Table of shear modulus and lattice parameter a for crystals of space group P-43m

Below are 13 crystals of space group P-43m. The shear modulus and lattice parameter a in the table come from Stillinger-Weber calculations run in LAMMPS 22 Jul 2025.

| crystal | shear modulus (GPa) | a (Å) |
|---|---|---|
| Zn3CdS4 | 36 | 5.524 |
| Zn3HgSe4 | 27 | 5.768 |
| CdHg3S4 | 28 | 5.853 |
| Hg4SeS3 | 23 | 5.913 |
| ZnCd3Se4 | 32 | 5.955 |
| ZnHg3Se4 | 21 | 5.980 |
| Zn4Te3Se | 26 | 5.992 |
| Hg4Se3S | 20 | 6.026 |
| Zn3HgTe4 | 20 | 6.188 |
| Hg4Te3Se | 15 | 6.366 |
| ZnHg3Te4 | 16 | 6.370 |
| Cd4Te3Se | 22 | 6.371 |
| CdHg3Te4 | 16 | 6.465 |

Zn3CdS4 has the highest shear modulus in the table at 36 GPa, and Hg4Te3Se the lowest shear modulus at 15 GPa. The lattice parameter a and the shear modulus tend to move in opposite directions in this table. Cd4Te3Se has a larger lattice parameter a than Hg4Se3S (6.371 Å vs. 6.026 Å), yet the shear modulus of Cd4Te3Se is higher: 22 GPa vs. 20 GPa. Averaged over the 9 entries that contain mercury, the shear modulus is 21 GPa. The remaining crystals average 29 GPa.